**Table of effective hole mass, effective electron mass and density for crystals of space group P-6m2**

Each row is one of 11 crystals of space group P-6m2. The columns hold the effective hole mass, effective electron mass and density. We calculated them in CP2K 2026.2 with rev-vdW-DF2.

```
crystal	hole mass (mₑ)	electron mass (mₑ)	density (g/cm³)
Ga2PCl	1.12	0.64	2.9
WMoSe4	0.93	0.56	7.9
WSeS	0.75	0.43	8.4
WMoS4	0.72	0.60	6.3
SiSnC2	0.59	0.31	4.0
Al2SeS	0.49	0.74	2.9
Ba3Te2Se	0.39	0.49	5.0
Ga2SeS	0.27	0.14	4.4
AlInTe2	0.22	0.31	4.8
BaLiSb	0.15	0.13	4.6
BaLiBi	0.08	0.07	5.7
```

The largest effective electron mass belongs to Al2SeS (0.74 mₑ). The smallest effective electron mass belongs to BaLiBi (0.07 mₑ). Crystals with a larger effective electron mass tend to have a larger effective hole mass as well.

Al2SeS and WMoSe4 break the pattern. Al2SeS has the larger effective electron mass, at 0.74 mₑ against 0.56 mₑ. Its effective hole mass, 0.49 mₑ, is smaller than the 0.93 mₑ of WMoSe4. Among the crystals that contain barium, 3 in all, the mean effective electron mass is 0.23 mₑ. Among the others it is 0.47 mₑ.